Computed electron affinity, minimum direct gap and ionisation energy of selected films that contain selenium

Below are the electron affinity, minimum direct gap and ionisation energy of 12 films that contain selenium. None of these values is measured: each was calculated with PBE0@PBE, using GPAW. Before these calculations, all structures were relaxed using r2SCAN.

```json
[
  {"crystal": "TlSe(101)", "crystal structure": "I4/mcm", "film": "5.4 Å", "electron affinity (eV)": 4.0, "minimum direct gap (eV)": 2.192, "ionisation energy (eV)": 6.15},
  {"crystal": "TlAgSe(010)", "crystal structure": "Pnma", "film": "11.5 Å", "electron affinity (eV)": 3.4, "minimum direct gap (eV)": 2.238, "ionisation energy (eV)": 5.62},
  {"crystal": "SrSe(110)", "crystal structure": "rock salt", "film": "6.6 Å", "electron affinity (eV)": 2.1, "minimum direct gap (eV)": 2.685, "ionisation energy (eV)": 4.76},
  {"crystal": "GeSnSeS(11-20)", "crystal structure": "R3m", "film": "4.0 Å", "electron affinity (eV)": 3.2, "minimum direct gap (eV)": 2.724, "ionisation energy (eV)": 5.58},
  {"crystal": "CaSe(110)", "crystal structure": "rock salt", "film": "6.2 Å", "electron affinity (eV)": 2.1, "minimum direct gap (eV)": 2.886, "ionisation energy (eV)": 4.97},
  {"crystal": "Rb2Se(110)", "crystal structure": "antifluorite", "film": "11.5 Å", "electron affinity (eV)": 1.3, "minimum direct gap (eV)": 3.142, "ionisation energy (eV)": 4.39},
  {"crystal": "Lu2Se3(010)", "crystal structure": "Immm", "film": "8.3 Å", "electron affinity (eV)": 3.2, "minimum direct gap (eV)": 3.268, "ionisation energy (eV)": 6.36},
  {"crystal": "BaSe(001)", "crystal structure": "rock salt", "film": "10.0 Å", "electron affinity (eV)": 1.7, "minimum direct gap (eV)": 3.570, "ionisation energy (eV)": 5.22},
  {"crystal": "Cd2TeSe(11-20)", "crystal structure": "P3m1", "film": "4.5 Å", "electron affinity (eV)": 3.0, "minimum direct gap (eV)": 3.634, "ionisation energy (eV)": 6.63},
  {"crystal": "Zn2CdSe3(11-20)", "crystal structure": "P3m1", "film": "4.1 Å", "electron affinity (eV)": 3.0, "minimum direct gap (eV)": 3.863, "ionisation energy (eV)": 6.87},
  {"crystal": "Zn2BeSeS2(010)", "crystal structure": "Imm2", "film": "16.7 Å", "electron affinity (eV)": 2.5, "minimum direct gap (eV)": 4.423, "ionisation energy (eV)": 6.90},
  {"crystal": "Zn5SeS4(100)", "crystal structure": "Imm2", "film": "3.8 Å", "electron affinity (eV)": 2.6, "minimum direct gap (eV)": 4.630, "ionisation energy (eV)": 7.25}
]
```

The largest minimum direct gap here is that of Zn5SeS4(100), 4.630 eV, and the smallest is found for TlSe(101), 2.192 eV. On the whole, the ionisation energy is higher where the minimum direct gap is larger. The trend does not hold everywhere. Compare Rb2Se(110) and TlSe(101), with a minimum direct gap of 3.142 eV and 2.192 eV respectively. Although Rb2Se(110) has the larger minimum direct gap, its ionisation energy of 4.39 eV is lower than the 6.15 eV found for TlSe(101). A further exception is CaSe(110) compared with TlAgSe(010): CaSe(110) has the larger minimum direct gap (2.886 eV against 2.238 eV), yet its ionisation energy is lower (4.97 eV against 5.62 eV). The 3 crystals that contain zinc have a mean minimum direct gap of 4.305 eV, compared with 2.927 eV for the others.